**Young's modulus and minimum direct gap in a set of crystals of two elements**

Listed here are 11 crystals of two elements together with their Young's modulus and minimum direct gap, each value having been calculated at the r2SCAN+SOC level in the unnamed plane-wave code.

```
crystal           Young's modulus (GPa)  minimum direct gap (eV)
WO3 (ReO3 type)                   350.7                    1.773
InN (rock salt)                   274.7                    1.248
Si4Ge (C2/m)                      160.8                    1.109
Si4Sn (C2/m)                      136.1                    0.736
SnS (rock salt)                    84.4                    0.167
SnSe (rock salt)                   80.0                    0.203
SiO2 (P4_12_12)                    64.6                    6.341
GeO2 (P4_12_12)                    54.5                    4.201
CdS (wurtzite)                     46.5                    1.621
CdSe (wurtzite)                    40.8                    0.992
CdTe (wurtzite)                    36.6                    0.950
```

The minimum direct gap is largest for SiO2, with 6.341 eV, and smallest for SnS, with 0.167 eV. Knowing the Young's modulus of a crystal in the table gives little indication of its minimum direct gap. In the series CdS 1.621 eV, CdSe 0.992 eV, CdTe 0.950 eV, where a single element is replaced by the next one down its group, the minimum direct gap decreases at every step. A mean minimum direct gap of 4.105 eV is found for the 3 entries that contain oxygen, against 0.878 eV for the rest of the table.